# Calculated change in volume per atom and density of states near the Fermi level for point defects in crystals that contain sodium

Listed below are 6 point defects in crystals that contain sodium together with their change in volume per atom and density of states near the Fermi level, each obtained from an r2SCAN calculation in VASP.

```
crystal  crystal structure                      defect  change in volume (%)  DOS within 0.4 eV of the Fermi level (states/eV per atom)
Ba3NaN            P6_3/mmc   C-doped, cell of 30 atoms                 0.966                                                      0.695
NaCu4S4              P-3m1                    6.25% Cl                 1.421                                                      0.362
NaCu2          cubic Laves  Zn-doped, cell of 24 atoms                 0.880                                                      0.280
Na2BrN               P-6m2   C-doped, cell of 32 atoms                 1.267                                                      0.274
NaAlSi              P4/nmm  Zn-doped, cell of 24 atoms                 0.498                                                      0.217
Na3N                P6/mmm                     12.5% O                −0.471                                                      0.078
```

The change in volume per atom ranges from −0.471 % for Na3N with 12.5% O up to 1.421 % for NaCu4S4 with 6.25% Cl. There is a general tendency for the density of states near the Fermi level to be higher where the change in volume per atom is larger, although the pattern is not strict. NaCu4S4 with 6.25% Cl and C-doped Ba3NaN illustrate an exception: the change in volume per atom of NaCu4S4 with 6.25% Cl (1.421 %) is larger than that of C-doped Ba3NaN (0.966 %), but the density of states near the Fermi level of NaCu4S4 with 6.25% Cl (0.362 states/eV per atom) is lower than that of C-doped Ba3NaN (0.695 states/eV per atom).